The table lists density and volume per atom for 8 crystals of space group P-4m2 that contain tin, calculated with PBE in Quantum ESPRESSO 7.5.

```
crystal    density (g/cm³)  volume per atom (Å³)
ZrSnO4                 6.4                11.812
Zr2Al3Sn3              6.2                20.771
LiAgSnAs2              5.4                23.673
Nb5VSn2                8.6                18.263
ZrGe2Sn                4.9                30.109
V2Co2SiSn              6.9                14.760
GeSn3O8                5.7                13.445
LiAgSnSb2              5.6                28.431
```

The data show a tendency for volume per atom to decrease as density increases: entries with a higher density mostly have a smaller volume per atom. Nb5VSn2 and ZrSnO4 do not follow this tendency. Nb5VSn2 has the higher density (8.6 g/cm³ against 6.4 g/cm³), but its volume per atom is larger (18.263 Å³ against 11.812 Å³). Nb5VSn2 has the larger volume per atom, yet it is the denser of the two. The reason is its heavier atoms: the mean atomic mass is 94.11 u for Nb5VSn2 against 45.66 u for ZrSnO4, and density is mean atomic mass divided by volume per atom.